The maximum atomic spin moment and maximum gap near the Fermi level of 13 point defects in crystals that contain nitrogen were calculated with HSE06, using VASP 6.6.1, and are collected in the table. Before these calculations, all structures were relaxed with PBEsol.

<table>
<tr><th>crystal</th><th>crystal structure</th><th>defect</th><th>max. spin moment of an atom (μB)</th><th>max. gap near the Fermi level (eV)</th></tr>
<tr><td>Hf3N4</td><td>I-43d</td><td>16.7% Mn</td><td>3.1</td><td>1.01</td></tr>
<tr><td>BN</td><td>wurtzite</td><td>Hg-doped, cell of 36 atoms</td><td>0.2</td><td>4.99</td></tr>
<tr><td>GaN</td><td>Cmc2_1</td><td>25% Eu, −1.2% biaxial strain in the (11-20) plane</td><td>5.9</td><td>1.75</td></tr>
<tr><td>GaAl3N4</td><td>P-43m</td><td>Si-doped, cell of 32 atoms</td><td>0.2</td><td>1.34</td></tr>
<tr><td>Si2GeN4</td><td>P2_1/m</td><td>C-doped, cell of 28 atoms</td><td>0.4</td><td>2.64</td></tr>
<tr><td>Si3N4</td><td>P6_3/m</td><td>N interstitial, cell of 29 atoms</td><td>0.5</td><td>2.77</td></tr>
<tr><td>AlGa4InN6</td><td>P3m1</td><td>8.33% Fe</td><td>4.0</td><td>2.27</td></tr>
<tr><td>Si3Ge3N8</td><td>R3</td><td>B-doped, cell of 28 atoms</td><td>0.1</td><td>4.18</td></tr>
<tr><td>Ge2SiN4</td><td>P2_1/m</td><td>Al-doped, cell of 28 atoms</td><td>0.2</td><td>3.63</td></tr>
<tr><td>LiH2N</td><td>I-4</td><td>Li vacancy (13-fold site), cell of 31 atoms</td><td>0.3</td><td>2.87</td></tr>
<tr><td>Li2SnN2</td><td>P-3m1</td><td>Sn vacancy, cell of 44 atoms</td><td>0.4</td><td>1.43</td></tr>
<tr><td>AlN</td><td>wurtzite</td><td>12.5% Zn</td><td>0.2</td><td>4.33</td></tr>
<tr><td>YScGa4N6</td><td>Cm</td><td>8.33% Zn</td><td>0.3</td><td>3.20</td></tr>
</table>

Hg-doped BN has the largest maximum gap near the Fermi level in the table (4.99 eV), and Hf3N4 with 16.7% Mn the smallest maximum gap near the Fermi level (1.01 eV). A larger maximum gap near the Fermi level generally goes with a smaller maximum atomic spin moment in this set. The N interstitial in Si3N4 and Si-doped GaAl3N4 run counter to this trend. The maximum gap near the Fermi level is 2.77 eV for the N interstitial in Si3N4 and 1.34 eV for Si-doped GaAl3N4, whereas the maximum atomic spin moment is 0.5 μB and 0.2 μB, so that the maximum atomic spin moment of the N interstitial in Si3N4 is larger despite its larger maximum gap near the Fermi level.